## Results for crystals that contain phosphorus: Young's modulus, basal-plane phonon-limited electron mobility at 300 K and phonon-limited hole mobility at 300 K

This table contains Young's modulus, basal-plane phonon-limited electron mobility at 300 K and phonon-limited hole mobility at 300 K of 6 crystals that contain phosphorus. The values come from r2SCAN calculations run in VASP. Mobilities combine HSE06 bands (VASP) with GGA electron–phonon couplings (Quantum ESPRESSO).

<table>
<tr><th>crystal</th><th>Young's modulus (GPa)</th><th>basal-plane phonon-limited electron mobility at 300 K (cm²/(V s))</th><th>hole mobility at 300 K (cm²/(V s))</th></tr>
<tr><td>Al2GaP3 (I-4m2)</td><td>131</td><td>413.1</td><td>139.4</td></tr>
<tr><td>GaInP2 (P-4m2)</td><td>110</td><td>2483.6</td><td>243.8</td></tr>
<tr><td>AlGa2P3 (P3m1)</td><td>138</td><td>323.5</td><td>184.1</td></tr>
<tr><td>AlIn2P3 (P3m1)</td><td>100</td><td>1955.9</td><td>180.6</td></tr>
<tr><td>Al2GaP3 (P3m1)</td><td>135</td><td>433.4</td><td>132.9</td></tr>
<tr><td>AlGa2P3 (I-4m2)</td><td>136</td><td>301.3</td><td>180.9</td></tr>
</table>

The highest Young's modulus in the table belongs to AlGa2P3 (P3m1) (138 GPa), the lowest to AlIn2P3 (100 GPa). A higher basal-plane phonon-limited electron mobility at 300 K mostly goes with a lower Young's modulus in this table. Compared with AlIn2P3, GaInP2 has a higher basal-plane phonon-limited electron mobility at 300 K (2483.6 cm²/(V s) against 1955.9 cm²/(V s)) but a higher Young's modulus (110 GPa against 100 GPa), contrary to the tendency.